For 9 crystals of space group R3m, mean nearest-neighbour distance and formation energy were calculated with rVV10 using VASP 6.6.1. The results are listed below. The mean atomic mass needs no calculation. It is fixed by the formula.

```
crystal    mean nearest-neighbour distance (Å)  formation energy (eV/atom)  mean atomic mass (u)
HgSnTeSe                                3.0429                     -0.1969                   131
SnBiSbTe4                               3.1498                     -0.2130                   137
GeSnTeSe                                2.8973                     -0.2902                    99
SnBiSbSe4                               2.9513                     -0.3661                   109
CdSnTeSe                                3.0117                     -0.3682                   109
SnBiSbS4                                2.8192                     -0.4662                    83
ScInTe2Se                               2.8849                     -0.7636                    99
HfVN2                                   2.0223                     -1.1973                    64
Sc2GeSe4                                2.6644                     -1.2244                    68
```

At the top of the mean nearest-neighbour distance range is SnBiSbTe4 with 3.1498 Å. At the bottom is HfVN2 with 2.0223 Å. In most pairs of crystals, the one with the higher mean atomic mass also has the larger mean nearest-neighbour distance. Replacing one element by the next heavier one in its group raises mean nearest-neighbour distance each time: SnBiSbS4 2.8192 Å, SnBiSbSe4 2.9513 Å, SnBiSbTe4 3.1498 Å.